**Substitution energy, distance to the site's neighbours and maximum atomic spin moment of point defects in crystals that contain oxygen, calculated**

Calculated values of substitution energy, distance to the site's neighbours and maximum atomic spin moment follow for 9 point defects in crystals that contain oxygen. Method: PBEsol. Program: unnamed code.

```
crystal   crystal structure                                                            defect  substitution energy (eV)  mean distance to neighbours (Å)  max. spin moment of an atom (μB)
Zn3CoO4                  Pm                                        Al-doped, cell of 32 atoms                     -2.75                             1.80                              2.18
GeO2                 P3_121                                         V-doped, cell of 27 atoms                     -1.42                             1.77                              0.72
In2Si2O7               C2/m                                        Mn-doped, cell of 33 atoms                      0.68                             2.04                              3.37
ThO2                 I4/mmm  F-doped, −2% biaxial strain in the (001) plane, cell of 24 atoms                      1.63                             2.46                              0.04
Mg2ZnO3               P-3m1                                        Cu-doped, cell of 36 atoms                      2.23                             2.05                              0.59
CaV2O5                 Pmmn                                         S-doped, cell of 32 atoms                      3.06                             2.10                              0.93
LiNbO3                  R-3                                         P-doped, cell of 40 atoms                      6.58                             2.54                              0.38
SrTiO3               I4/mcm                                        Ru-doped, cell of 40 atoms                      6.78                             1.96                              1.13
Li2O           antifluorite                                        As-doped, cell of 48 atoms                      7.79                             2.31                              0.33
```

Sorting by distance to the site's neighbours roughly reverses the order by maximum atomic spin moment. A larger distance to the site's neighbours mostly means a smaller maximum atomic spin moment. The trend fails for Mn-doped In2Si2O7 and V-doped GeO2. Of the two, Mn-doped In2Si2O7 has the larger distance to the site's neighbours, at 2.04 Å against 1.77 Å. Yet its maximum atomic spin moment of 3.37 μB is larger than the 0.72 μB of V-doped GeO2. The distance to the site's neighbours of P-doped LiNbO3 is the largest in the set (2.54 Å). The distance to the site's neighbours of V-doped GeO2 is the smallest (1.77 Å). Al-doped Zn3CoO4 (1.80 Å) and V-doped GeO2 (1.77 Å) are close in distance to the site's neighbours. Their maximum atomic spin moment values, 2.18 μB and 0.72 μB, are well apart. The defect energies assume neutral defects. Atoms added or removed come from or go to the pure elements.